**Computed mean nearest-neighbour distance and surface energy for films that contain oxygen**

Below are mean nearest-neighbour distance and surface energy of 9 films that contain oxygen. The values come from MACE-MPA-0+D3(BJ) calculations run in MACE 0.3.16.

| crystal | crystal structure | film | mean nearest-neighbour distance (Å) | surface energy (J/m²) |
|---|---|---|---|---|
| HfO2(100) | Pca2_1 | 5.2 Å | 2.0011 | 1.3 |
| MgZnO2(110) | P4/mmm | 8.5 Å | 2.1233 | 1.1 |
| SiGeN2O(001) | P2_1 | 9.6 Å | 1.7051 | 1.6 |
| Al2O3(0001) | R-3c | 8.7 Å | 1.7942 | 2.0 |
| CaO(110) | rock salt | 13.3 Å | 2.3211 | 1.9 |
| LiNbO3(11-20) | R3c | 10.3 Å | 1.9008 | 1.3 |
| ThGeO4(001) | I4_1/a | 5.7 Å | 1.8759 | 1.2 |
| MgSiO3(001) | C2/c | 4.9 Å | 1.7004 | 1.3 |
| CaTiO3(001) | Pnma | 10.7 Å | 1.9594 | 1.3 |

At the top of the surface energy range is Al2O3(0001) with 2.0 J/m². At the bottom is MgZnO2(110) with 1.1 J/m². Mean nearest-neighbour distance and surface energy show no clear relation in this table.